**Elastic constant C11, elastic constant C13 and mean nearest-neighbour distance for a set of crystals that contain tungsten**

This entry records calculated elastic constant C11, elastic constant C13 and mean nearest-neighbour distance for 8 crystals that contain tungsten. All values were obtained with SevenNet-0 as implemented in SevenNet.

| crystal | C11 (GPa) | C13 (GPa) | mean nearest-neighbour distance (Å) |
|---|---|---|---|
| HfWN2 (P-3m1) | 553.53 | 290.5 | 2.21 |
| TiWC2 (P4/mmm) | 420.08 | 237.4 | 2.12 |
| WMo2N (P6_3/mmc) | 358.18 | 215.0 | 2.31 |
| Hf3WC4 (R-3m) | 429.98 | 208.5 | 2.27 |
| HfWC (P3m1) | 345.26 | 199.1 | 2.20 |
| WAs (I4_1md) | 215.67 | 186.8 | 2.56 |
| MnFe4W (P6_3mc) | 305.02 | 130.5 | 2.42 |
| MnZnAl9W (P-6m2) | 135.51 | 71.6 | 2.62 |

MnZnAl9W shows the largest mean nearest-neighbour distance, 2.62 Å, whereas TiWC2 shows the smallest, 2.12 Å. A larger mean nearest-neighbour distance generally goes together with a lower elastic constant C13 in this table. Comparing WMo2N with HfWC gives a counterexample. The mean nearest-neighbour distance is larger for WMo2N (2.31 Å against 2.20 Å), while the elastic constant C13 is higher (215.0 GPa against 199.1 GPa).